Here you will find 12 crystals that contain yttrium, each with its minimum optical phonon frequency, density, maximum zone-centre phonon frequency without LO shift and minimum direct gap. None of these values are measured. They come from PBE calculations run in VASP.

| crystal | structure | min. optical phonon at Γ (cm⁻¹) | density (g/cm³) | max. phonon at Γ, no LO shift (cm⁻¹) | minimum direct gap (eV) |
|---|---|---|---|---|---|
| LiYTe2 | R3m | 23.83 | 3.883 | 272.72 | 2.058 |
| LiYTeO | P3m1 | 76.51 | 4.617 | 482.99 | 0.640 |
| YAlN2 | P4/mmm | −311.94 | 4.878 | 592.76 | 0.302 |
| Y2CdSe4 | spinel | 45.38 | 4.899 | 223.46 | 0.619 |
| Y3GaN4 | P3m1 | 85.34 | 4.902 | 593.23 | 1.273 |
| LuYSi2O7 | C2/m | 63.48 | 5.021 | 1062.85 | 4.851 |
| SrY2SnO6 | R32 | −166.37 | 5.123 | 643.76 | 1.492 |
| YAlO3 | cubic perovskite | −93.39 | 5.317 | 758.87 | 3.445 |
| BaCaYAsO6 | F-43m | −131.52 | 5.343 | 752.40 | 3.406 |
| BaCaYTaO6 | F-43m | −189.29 | 6.014 | 826.44 | 3.373 |
| YScInN3 | P3m1 | 99.17 | 6.149 | 573.57 | 2.042 |
| Ba2YTaO6 | Fm-3m | −86.21 | 6.861 | 795.86 | 3.378 |

Across the table, a higher maximum zone-centre phonon frequency without LO shift tends to go with a larger minimum direct gap. YAlN2 and LiYTe2 go against this tendency. YAlN2 has the higher maximum zone-centre phonon frequency without LO shift of the two (592.76 cm⁻¹ against 272.72 cm⁻¹), yet its minimum direct gap (0.302 eV) is smaller than that of LiYTe2 (2.058 eV). LuYSi2O7 has the largest minimum direct gap in the table, at 4.851 eV. The smallest minimum direct gap belongs to YAlN2, at 0.302 eV. The phonon frequencies below follow the usual convention: a negative number denotes an imaginary frequency. Any structure with one is not stable in the form shown. Not every crystal here is known to be makeable. These calculations cannot show that, and some of the entries exist only on paper.